## Computed maximum atomic spin moments for crystals that contain potassium

The table gives the maximum atomic spin moments calculated for 10 crystals that contain potassium. The calculations were performed with VASP at the PBE level. Unlike the other columns, the mean atomic mass is determined by the composition alone and was not calculated.

```
crystal     structure  mean atomic mass (u)  max. spin moment of an atom (μB)
K2NaNiAs2        Ibam                  51.6                               0.0
KIn9Co2        P6/mmm                  99.2                               0.0
K2La2V3O10     I4/mmm                  39.3                               1.1
K5BaCrAs4          Cc                  62.2                               1.4
KCrS2            C2/c                  38.8                               1.5
K3CrF7         P4/mbm                  27.5                               1.9
K4CrPtF12        R-3m                  35.1                               1.9
KCrCuN2         P-4m2                  36.5                               2.1
K3Fe2Cl7       I4/mmm                  39.8                               3.5
K2NaMnF6       I4/mmm                  27.0                               3.6
```

On the whole, crystals with a higher mean atomic mass are found to have a smaller maximum atomic spin moment. An exception is found for K3Fe2Cl7 and K3CrF7. The mean atomic mass of K3Fe2Cl7 is higher (39.8 u against 27.5 u), yet its maximum atomic spin moment is larger (3.5 μB against 1.9 μB). The 3 crystals that contain fluorine have a mean maximum atomic spin moment of 2.5 μB, compared with 1.4 μB for the others. For K2La2V3O10 and K3Fe2Cl7, the mean atomic mass is practically identical, at 39.3 u and 39.8 u, whereas the maximum atomic spin moment differs markedly, at 1.1 μB and 3.5 μB.